Calculated Debye temperature, bulk modulus and maximum zone-centre phonon frequency without LO shift of crystals that contain cadmium

The table below lists the Debye temperature, bulk modulus and maximum zone-centre phonon frequency without LO shift of 13 crystals that contain cadmium, calculated with Stillinger-Weber in LAMMPS 22 Jul 2025.

| crystal | structure | elastic Debye temperature (K) | bulk modulus (GPa) | max. phonon at Γ, no LO shift (cm⁻¹) |
|---|---|---|---|---|
| CdHg4S5 | P3m1 | 223 | 67.0 | 368.77 |
| CdHg3SeS3 | Amm2 | 215 | 63.2 | 350.61 |
| ZnCdSe2 | Pmc2_1 | 262 | 59.2 | 317.80 |
| Cd4TeS3 | Cm | 280 | 56.0 | 367.44 |
| CdHg2Se2S | Imm2 | 205 | 56.0 | 351.19 |
| Cd5TeSe2S2 | Imm2 | 261 | 53.6 | 360.94 |
| CdHg3Te2S2 | Cmm2 | 172 | 50.4 | 340.29 |
| Zn3Cd2Te4Se | R3m | 211 | 50.0 | 274.79 |
| Cd5Te2Se2S | Imm2 | 230 | 49.0 | 361.10 |
| Zn3CdHg2Te6 | Cm | 179 | 48.7 | 269.13 |
| Cd4HgTe3Se2 | Imm2 | 196 | 46.4 | 247.95 |
| ZnCdHgTe3 | Imm2 | 173 | 45.8 | 257.82 |
| CdTe | P3_121 | 104 | 25.2 | 172.55 |

Of all entries, CdTe has the lowest Debye temperature at 104 K, and Cd4TeS3 the highest at 280 K. As a rule, though with some exceptions, the crystals with the higher maximum zone-centre phonon frequencies without LO shift also have the higher Debye temperatures. For CdHg4S5 (maximum zone-centre phonon frequency without LO shift 368.77 cm⁻¹, Debye temperature 223 K) and ZnCdSe2 (maximum zone-centre phonon frequency without LO shift 317.80 cm⁻¹, Debye temperature 262 K), the tendency fails: the higher maximum zone-centre phonon frequency without LO shift belongs to CdHg4S5, yet its Debye temperature is lower.